The table below lists the density and volume per atom of 14 crystals that contain zirconium, as calculated with r2SCAN+rVV10 in VASP 6.6.1.

| crystal | structure | density (g/cm³) | volume per atom (Å³) |
|---|---|---|---|
| ZrSn3Te2Se6 | Pm | 5.80 | 28.1 |
| LuZr | WC type | 8.67 | 25.5 |
| ZrHfSe4 | P-3m1 | 6.37 | 25.4 |
| ZrBr | R-3m | 5.65 | 25.1 |
| ZrReTe2S2 | P-6m2 | 7.15 | 23.1 |
| ZrMoTe2S2 | P-6m2 | 6.19 | 22.6 |
| ZrSiTe | P4/nmm | 6.04 | 22.6 |
| ZrHfS4 | R-3m | 5.78 | 19.1 |
| ZrTiN2Cl2 | Pmm2 | 3.64 | 18.1 |
| ZrGeO3 | I4/m | 4.58 | 15.4 |
| BaZrO3 | I4/mcm | 6.22 | 14.8 |
| Sr2ZrPbO6 | Pmm2 | 6.45 | 14.7 |
| ZrTiGe2O8 | I-4m2 | 5.09 | 11.2 |
| ZrTiN2 | P-6m2 | 6.45 | 10.8 |

When the volume per atom is compared with the density across the table, no systematic trend emerges. The density follows from the mean atomic mass and the volume per atom: the former, in u, is divided by the latter, in Å³, and the result is multiplied by 1.6605 to give g/cm³. ZrHfSe4 and ZrTiN2 have nearly the same density (6.37 g/cm³ and 6.45 g/cm³) but clearly different volumes per atom (25.4 Å³ and 10.8 Å³).